**Maximum zone-centre phonon frequency without LO shift, mean nearest-neighbour distance and minimum optical phonon frequency for a set of crystals that contain gallium**

For 11 crystals that contain gallium I computed maximum zone-centre phonon frequency without LO shift, mean nearest-neighbour distance and minimum optical phonon frequency at the MACE-MPA-0 level in MACE. The table gives the values.

\begin{tabular}{lrrrr}
\hline
crystal & structure & max. phonon at Γ, no LO shift (cm⁻¹) & mean nearest-neighbour distance (Å) & min. optical phonon at Γ (cm⁻¹) \\
\hline
YSc4GaN6 & P4mm & 595.66 & 2.173 & -197.48 \\
NaGaCuS3 & Imm2 & 358.73 & 2.346 & -197.15 \\
Li2GaRhO4 & P-3m1 & 818.43 & 1.860 & -167.37 \\
GaCuSeO & R3m & 300.79 & 2.158 & -58.88 \\
GaIn2Te3 & C2/m & 111.79 & 3.059 & 35.60 \\
Ga3In2As5 & I-4m2 & 243.45 & 2.543 & 48.20 \\
AlGa3P4 & P3m1 & 421.28 & 2.385 & 65.84 \\
Ga2InAsN2 & P3m1 & 542.75 & 2.111 & 67.46 \\
Ga2Fe3Co3Rh2 & P4mm & 244.44 & 2.510 & 77.22 \\
TaGaC2 & R3m & 574.07 & 2.030 & 81.04 \\
GaCuPt & half-Heusler & 209.43 & 2.502 & 105.03 \\
\hline
\end{tabular}

The mean nearest-neighbour distance and the maximum zone-centre phonon frequency without LO shift tend to move in opposite directions: a larger mean nearest-neighbour distance usually comes with a lower maximum zone-centre phonon frequency without LO shift. An exception is YSc4GaN6: its mean nearest-neighbour distance (2.173 Å) is larger than that of Ga2InAsN2 (2.111 Å), yet its maximum zone-centre phonon frequency without LO shift (595.66 cm⁻¹) is higher than that of Ga2InAsN2 (542.75 cm⁻¹). I record imaginary phonon frequencies in the table with a negative sign. Such a frequency means that the structure, as given, is not stable.